**Calculated values of substitution energy and change in volume per atom for point defects in crystals that contain chlorine**

Listed below are the substitution energy and change in volume per atom of 10 point defects in crystals that contain chlorine, as calculated with PBE in VASP.

| crystal | crystal structure | defect | substitution energy (eV) | change in volume (%) |
|---|---|---|---|---|
| Tl2PdCl4 | P4/mmm | Zn-doped, cell of 28 atoms | 1.0 | 0.079 |
| LiSnCl3 | R3c | Mg-doped, cell of 30 atoms | 1.3 | 0.874 |
| K2WCl6 | Fm-3m | Cs-doped, cell of 36 atoms | −0.2 | 2.107 |
| Cs2LiCl3 | Cmcm | Te-doped, cell of 24 atoms | 3.5 | 4.534 |
| Mg2PCl | R3m | Te-doped, cell of 28 atoms | 1.1 | 3.216 |
| Cs2SnCl6 | Fm-3m | Sr-doped, cell of 36 atoms | −0.7 | −1.075 |
| CoCl2 | I-42d | Ga-doped, cell of 30 atoms | −0.7 | 1.025 |
| Ti2NCl | P-6m2 | C-doped, cell of 36 atoms | 1.6 | 0.548 |
| Zr2HCl | P-4m2 | Hf-doped, cell of 32 atoms | 0.3 | −0.171 |
| Rb2TiCl6 | Fm-3m | Ga-doped, cell of 36 atoms | 4.6 | −0.539 |

The substitution energy and the change in volume per atom do not appear to be related in any systematic way here. The change in volume per atom is largest for Te-doped Cs2LiCl3 (4.534 %) and smallest for Sr-doped Cs2SnCl6 (−1.075 %).